Table of minimum direct gap and volume per atom for crystals that contain fluorine

The table lists the minimum direct gap and volume per atom of 11 crystals that contain fluorine, calculated with rSCAN in VASP.

| crystal | structure | minimum direct gap (eV) | volume per atom (Å³) |
|---|---|---|---|
| HgF2 | fluorite | 1.5 | 14.3 |
| AgHF2 | R-3m | 1.9 | 13.8 |
| NbO2F | P4/mmm | 2.4 | 15.1 |
| TaO2F | P4/mmm | 3.0 | 15.1 |
| LiPF4 | P-43m | 3.8 | 13.1 |
| ZnCd2F6 | P-3m1 | 4.1 | 12.2 |
| ZnF2 | rutile | 4.2 | 11.5 |
| CdF2 | fluorite | 4.2 | 13.1 |
| LiGaF4 | P-43m | 6.4 | 12.2 |
| MgF2 | rutile | 8.1 | 10.7 |
| LiAlF4 | P-43m | 8.4 | 11.4 |

For ZnF2 and LiAlF4, the volume per atom is almost the same, 11.5 Å³ and 11.4 Å³, whereas the minimum direct gap is clearly different, 4.2 eV and 8.4 eV. In most cases, the larger the volume per atom, the smaller the minimum direct gap. TaO2F runs against this trend: its volume per atom is larger than that of AgHF2 (15.1 Å³ against 13.8 Å³), yet its minimum direct gap is larger (3.0 eV against 1.9 eV).